**Fermi velocity and degree of spin polarisation near the Fermi level computed for crystals that contain silicon**

For 9 crystals that contain silicon, the Fermi velocity and degree of spin polarisation near the Fermi level were calculated at the PBE level using FLEUR. The results are collected in the following table. The geometries used here come from an earlier relaxation with PBEsol.

| crystal | mean Fermi velocity (×10⁵ m/s) | degree of spin polarisation (%) |
|---|---|---|
| Er2ZnSi (P4/mmm) | 0.34 | 94.2 |
| NbCrSiC (R3m) | 2.64 | 12.4 |
| Co2NiSi (Heusler) | 2.26 | 55.5 |
| TiVSi (half-Heusler) | 3.28 | 29.5 |
| CoNi2Si (Heusler) | 2.20 | 53.6 |
| FeNi2Si (Heusler) | 3.61 | 42.8 |
| Fe3Si (Cu3Au type) | 2.25 | 53.7 |
| Ru3Si (Fm-3m) | 2.43 | 7.8 |
| Fe2NiSi (F-43m) | 2.86 | 49.4 |

At one end of the degree of spin polarisation near the Fermi level range stands Er2ZnSi with 94.2 %. At the other end stands Ru3Si with 7.8 %. In general, the higher the degree of spin polarisation near the Fermi level, the lower the Fermi velocity, although the trend is not strict. The trend does not hold for every pair. FeNi2Si has the higher degree of spin polarisation near the Fermi level (42.8 % against 7.8 %), yet its Fermi velocity is higher than that of Ru3Si (3.61 ×10⁵ m/s against 2.43 ×10⁵ m/s). The tendency fails for Co2NiSi and CoNi2Si too. Although the degree of spin polarisation near the Fermi level of Co2NiSi, 55.5 %, is higher than that of CoNi2Si, 53.6 %, the Fermi velocity of Co2NiSi, 2.26 ×10⁵ m/s, is higher than that of CoNi2Si, 2.20 ×10⁵ m/s.